I ran HSE06 calculations in VASP for 11 crystals that contain arsenic, and the table gives the resulting band gaps. The geometries came from an earlier relaxation with PBE. Unlike the other columns, the mean atomic mass came from the formula alone.

| crystal | structure | band gap (eV) | mean atomic mass (u) |
|---|---|---|---|
| YAs | rock salt | 0.0 | 82 |
| Sb3As5 | R3m | 0.0 | 92 |
| Zn2PbAsP | P4mm | 0.4 | 89 |
| Ga6As3P2N | P31m | 0.4 | 60 |
| Ga2In2As3P | C2 | 0.8 | 78 |
| ScGa2BAs4 | Pm | 0.9 | 62 |
| AlInAs2 | F-43m | 1.2 | 73 |
| Al4InAs2P3 | Cm | 1.9 | 47 |
| Al4As3P | P-43m | 2.1 | 45 |
| Al2GaAs2P | Imm2 | 2.2 | 51 |
| LiScAs2O7 | C2 | 5.4 | 29 |

The mean atomic mass and the band gap tended to move in opposite directions: where the mean atomic mass was higher, the band gap was mostly smaller. This did not hold for AlInAs2 compared with Ga6As3P2N. With a higher mean atomic mass of 73 u against 60 u, AlInAs2 still had a larger band gap, 1.2 eV against 0.4 eV.